### Calculated values of elastic constant C11, formation energy, Young's modulus and longitudinal speed of sound for crystals that contain lithium

For 15 crystals that contain lithium I calculated the elastic constant C11, formation energy, Young's modulus and longitudinal speed of sound with PBE, running the calculations in CP2K. The results are in the table that follows.

```
crystal	structure	C11 (GPa)	formation energy (eV/atom)	Young's modulus (GPa)	longitudinal speed of sound (km/s)
NaLiTaNbO6	R3	183	-2.6206	131	5.309
Li3AuO	Pm-3m	82	-1.1979	81	3.921
LiGaS2	R3m	108	-0.8813	40	4.833
SrLi2Si2	I4/mmm	76	-0.2935	73	5.627
NaLiTa2O6	R3	217	-2.7416	184	5.487
Li3Ag	I4/mmm	35	-0.1422	27	3.558
SrLi3ScTe4	P-43m	44	-1.0190	18	3.311
LiCSN	P6_3mc	16	-0.3875	14	4.134
LiIn2Ru	Heusler	116	-0.1281	102	4.270
LiSrH3	cubic perovskite	108	-0.5259	103	6.018
BaLiH3	cubic perovskite	89	-0.5447	90	4.961
Li2InPb	P4/mmm	52	-0.2699	38	2.807
LiGaS2	R-3m	135	-0.9037	94	5.585
LiPd	CsCl type	97	-0.3656	78	4.039
LiScS2	R-3m	132	-1.8296	91	6.255
```

The elastic constant C11 ranges from 16 GPa for LiCSN to 217 GPa for NaLiTa2O6. A higher Young's modulus usually goes with a higher elastic constant C11 here. The tendency does not hold for Li3AuO and LiGaS2 (R3m). The Young's modulus of Li3AuO is 81 GPa and that of LiGaS2 (R3m) is 40 GPa, but the elastic constant C11 of Li3AuO, 82 GPa, is lower than the 108 GPa of LiGaS2 (R3m). The 3 crystals that contain oxygen have a mean elastic constant C11 of 161 GPa, the others one of 84 GPa.